The mean nearest-neighbour distance and work function of films with (100) faces that contain molybdenum as calculated

Using VASP with PBEsol, the mean nearest-neighbour distance and work function were calculated for 12 films with (100) faces that contain molybdenum, and the table below presents them side by side.

| crystal | crystal structure | film | mean nearest-neighbour distance (Å) | work function (eV) |
|---|---|---|---|---|
| HfMoSi(100) | Pnma | 13.8 Å | 2.55 | 3.38 |
| Nb3MoCN2(100) | I4mm | 4.4 Å | 2.10 | 3.62 |
| TaMoN2(100) | Imm2 | 5.8 Å | 2.06 | 3.86 |
| WMo(100) | Cmmm | 6.3 Å | 2.59 | 4.10 |
| TaMoC2(100) | Imm2 | 7.4 Å | 2.11 | 4.13 |
| MoAs2(100) | I4/mmm | 6.7 Å | 2.57 | 4.49 |
| W2MoSi6(100) | C2/m | 7.8 Å | 2.54 | 4.51 |
| WMoSi2Ge2(100) | – | 8 Å, Ge at the surface | 2.60 | 4.52 |
| MoO2(100) | – | 9 Å, O at the surface | 1.94 | 4.56 |
| TaMoSi2GeC(100) | – | 8 Å, C at the surface | 2.24 | 4.63 |
| V2Mo3Si10(100) | – | 8 Å, V at the surface | 2.54 | 4.70 |
| MoSi2(100) | – | 8 Å, Mo at the surface | 2.54 | 4.86 |

In this table, the work function and the mean nearest-neighbour distance show no clear relation to each other. A close similarity in work function does not guarantee one in mean nearest-neighbour distance. W2MoSi6(100) (4.51 eV) and MoO2(100) (4.56 eV) are a case in point, with a mean nearest-neighbour distance of 2.54 Å and 1.94 Å. The mean nearest-neighbour distance ranges from 1.94 Å for MoO2(100) up to 2.60 Å for WMoSi2Ge2(100), so these two crystals mark the smallest and the largest mean nearest-neighbour distance in the table.